All values below are calculated results, not measurements: mean nearest-neighbour distance, basal-plane phonon-limited resistivity at 300 K and electron–phonon coupling constant of 7 crystals of two elements, obtained with PBEsol using the unnamed plane-wave code.

| crystal | mean nearest-neighbour distance (Å) | basal-plane phonon-limited resistivity at 300 K (μΩ cm) | electron–phonon coupling λ |
|---|---|---|---|
| ScAg2 (I4/mmm) | 2.878 | 8.82 | 0.137 |
| HfAl2 (I4/mmm) | 2.818 | 15.06 | 0.424 |
| VSb2 (I4/mcm) | 2.796 | 65.38 | 0.588 |
| Pt2Sn (I4/mmm) | 2.700 | 5.69 | 0.252 |
| Ni3Sn (I4/mmm) | 2.578 | 9.54 | 0.141 |
| Pt2Ge (I4/mmm) | 2.527 | 7.02 | 0.276 |
| ZrH (P4_2/mmc) | 2.025 | 34.86 | 0.378 |

Basal-plane phonon-limited resistivity at 300 K tends to follow electron–phonon coupling constant: the entries with a larger electron–phonon coupling constant mostly show a higher basal-plane phonon-limited resistivity at 300 K. Pt2Sn goes against this: its electron–phonon coupling constant is larger than that of ScAg2 (0.252 against 0.137), yet its basal-plane phonon-limited resistivity at 300 K is lower (5.69 μΩ cm against 8.82 μΩ cm). Pt2Ge and Ni3Sn are another exception: Pt2Ge has the larger electron–phonon coupling constant (0.276 against 0.141), yet its basal-plane phonon-limited resistivity at 300 K is lower (7.02 μΩ cm against 9.54 μΩ cm). Basal-plane phonon-limited resistivity at 300 K ranges from 5.69 μΩ cm for Pt2Sn to 65.38 μΩ cm for VSb2.